Listed are 10 crystals that contain silicon with their minimum direct gap and density, each calculated with PBEsol in VASP.

| crystal | minimum direct gap (eV) | density (g/cm³) |
|---|---|---|
| CaMgSi2O6 (C2/c) | 5.041 | 3.266 |
| ScGaSi2O7 (C2) | 4.149 | 3.923 |
| SiGe2CN4O2 (P1) | 3.881 | 4.106 |
| HfSiS4 (I4_1/amd) | 1.812 | 4.546 |
| MgGa2SiO6 (P-6m2) | 0.864 | 4.762 |
| SiGe2SnO8 (Cmm2) | 1.723 | 6.004 |
| Si2Ge3PbN8 (C2) | 1.437 | 6.089 |
| Tl2SiSe3 (P-1) | 1.573 | 6.593 |
| HgSiH2O4 (Pm) | 1.165 | 7.122 |
| Ru4Si3Ge (R3) | 0.287 | 8.823 |

As a tendency, crystals whose density is higher have a smaller minimum direct gap. The tendency does not hold for Tl2SiSe3 and MgGa2SiO6: the density of Tl2SiSe3 is higher (6.593 g/cm³ against 4.762 g/cm³), but its minimum direct gap, 1.573 eV, is larger than that of MgGa2SiO6, 0.864 eV. The mean minimum direct gap is 2.804 eV for the 6 crystals that contain oxygen and 1.277 eV for all others.